# Density of states near the Fermi level and lattice parameter a of crystals of space group I4mm that contain carbon

The following table gives density of states near the Fermi level and lattice parameter a for 6 crystals of space group I4mm that contain carbon, as calculated by VASP 6.6.1 at the PBE level. Mean atomic masses are obtained from the formulas and are independent of the calculations.

```
crystal     DOS within 0.2 eV of the Fermi level (states/eV per atom)  mean atomic mass (u)  a (Å)
Zr2HfCN2                                                         0.26                    67  3.257
HfNb2CN2                                                         0.30                    67  3.158
Zr2Ta3C2N3                                                       0.34                    79  3.188
Zr2Nb3C2N3                                                       0.38                    53  3.192
MoSiC                                                            0.51                    45  2.924
Zr2V3C2N3                                                        0.70                    40  3.112
```

In most cases, the larger the lattice parameter a, the lower the density of states near the Fermi level. The tendency does not hold for Zr2Nb3C2N3 compared with HfNb2CN2. Although Zr2Nb3C2N3 has the larger lattice parameter a (3.192 Å, against 3.158 Å for HfNb2CN2), its density of states near the Fermi level of 0.38 states/eV per atom is higher than the 0.30 states/eV per atom of HfNb2CN2. Lattice parameter a neither rises nor falls consistently down the group in the series Zr2V3C2N3 3.112 Å, Zr2Nb3C2N3 3.192 Å, Zr2Ta3C2N3 3.188 Å. Among the crystals listed, lattice parameter a is largest for Zr2HfCN2 and smallest for MoSiC, with 3.257 Å and 2.924 Å respectively.